### Table of volume per atom and density for crystals of space group P3m1

The table lists the volume per atom and density of 15 crystals of space group P3m1, calculated with PBE in VASP. The mean atomic mass is not a calculated result. It follows directly from the formula.

| crystal | volume per atom (Å³) | density (g/cm³) | mean atomic mass (u) |
|---|---|---|---|
| ZnBe2O3 | 8.65 | 4.20 | 21.9 |
| Fe3Co2 | 10.97 | 8.64 | 57.1 |
| Li3H8 | 11.37 | 0.38 | 2.6 |
| Si5C3 | 12.15 | 3.02 | 22.1 |
| HfC | 13.22 | 11.96 | 95.3 |
| ZnSi2N | 13.28 | 4.24 | 33.9 |
| Ti2BeAlB | 13.59 | 3.48 | 28.5 |
| SiP5 | 16.33 | 3.10 | 30.5 |
| Li2BeS2 | 16.40 | 1.76 | 17.4 |
| TaBiO | 19.90 | 11.29 | 135.3 |
| CuAgS2 | 20.12 | 4.86 | 58.9 |
| Cd2S | 26.42 | 5.38 | 85.6 |
| ZnBe2Te5 | 27.13 | 5.52 | 90.2 |
| LiYP | 27.60 | 2.54 | 42.3 |
| Ge2SnTe3 | 29.72 | 6.02 | 107.8 |

- Compared pair by pair, the crystal whose mean atomic mass is higher usually has the higher density too.
- LiYP and ZnBe2O3 go against this tendency. LiYP has the higher mean atomic mass (42.3 u against 21.9 u), yet its density is lower: 2.54 g/cm³ against 4.20 g/cm³.
- The volume per atom is 27.60 Å³ for LiYP and 8.65 Å³ for ZnBe2O3. This difference more than makes up for the heavier atoms of LiYP, which is why LiYP has the lower density.
- Cd2S is another exception: it has the higher mean atomic mass (85.6 u against 57.1 u for Fe3Co2), yet its density is lower (5.38 g/cm³ against 8.64 g/cm³).
- Cd2S is less dense than Fe3Co2 even though its atoms are heavier. The reason is the room its atoms take up, with a volume per atom of 26.42 Å³ against 10.97 Å³.
- The density is highest for HfC, at 11.96 g/cm³, and lowest for Li3H8, at 0.38 g/cm³.
- The 3 crystals that contain lithium have a mean density of 1.56 g/cm³, the others a mean of 5.98 g/cm³.